Below are the band gap, electron affinity and ionisation energy of 6 films with (100) faces, each obtained from a revPBE calculation in SIESTA.

| crystal | crystal structure | film | band gap (eV) | electron affinity (eV) | ionisation energy (eV) |
|---|---|---|---|---|---|
| Nb2O5(100) | C2/m | 19.4 Å | 1.3 | 4.27 | 5.525 |
| CdBiS2Br(100) | C2/m | 13.2 Å | 0.8 | 4.06 | 4.883 |
| Si3Sn(100) | Pmma | 7.9 Å, H-capped | 1.1 | 3.58 | 4.643 |
| HfO2(100) | P4_2/nmc | 9.0 Å | 3.2 | 1.62 | 4.812 |
| YTaO4(100) | I-4m2 | 6.0 Å | 1.7 | 3.55 | 5.235 |
| TiO2(100) | C2/m | 11.7 Å | 2.8 | 4.52 | 7.276 |

A higher ionisation energy mostly goes with a larger electron affinity in this table. HfO2(100) has a higher ionisation energy than Si3Sn(100) (4.812 eV against 4.643 eV). Its electron affinity is nevertheless smaller: 1.62 eV against 3.58 eV. CdBiS2Br(100) (4.883 eV) and HfO2(100) (4.812 eV) match in ionisation energy. Their electron affinity differs: 4.06 eV for CdBiS2Br(100), 1.62 eV for HfO2(100). The largest electron affinity belongs to TiO2(100), at 4.52 eV. The smallest electron affinity belongs to HfO2(100), at 1.62 eV.